Calculated electronic permittivity, lattice parameter a and maximum zone-centre phonon frequency without LO shift of crystals of space group F-43m that contain oxygen

We calculated the electronic permittivity, lattice parameter a and maximum zone-centre phonon frequency without LO shift of 8 crystals of space group F-43m that contain oxygen with PBE, using VASP, and list them in the following table.

\begin{tabular}{lrrr}
\hline
crystal & electronic relative permittivity & a (Å) & max. phonon at Γ, no LO shift (cm⁻¹) \\
\hline
RbSrLaWO6 & 4.589 & 8.636 & 831 \\
TiGeO4 & 2.655 & 8.220 & 994 \\
BaCaHfTiO6 & 5.359 & 8.113 & 805 \\
SrCaHfTiO6 & 5.183 & 8.031 & 847 \\
HfMoPbO6 & 7.141 & 8.007 & 884 \\
TiSiO4 & 2.600 & 7.951 & 1053 \\
RbClO4 & 2.054 & 7.803 & 1015 \\
KClO4 & 2.043 & 7.631 & 1016 \\
\hline
\end{tabular}

The lattice parameter a is largest for RbSrLaWO6, at 8.636 Å, and smallest for KClO4, at 7.631 Å. Across the table, a larger lattice parameter a generally occurs with a lower maximum zone-centre phonon frequency without LO shift. Compared with SrCaHfTiO6, TiGeO4 has a larger lattice parameter a (8.220 Å versus 8.031 Å) and yet a higher maximum zone-centre phonon frequency without LO shift (994 cm⁻¹ versus 847 cm⁻¹).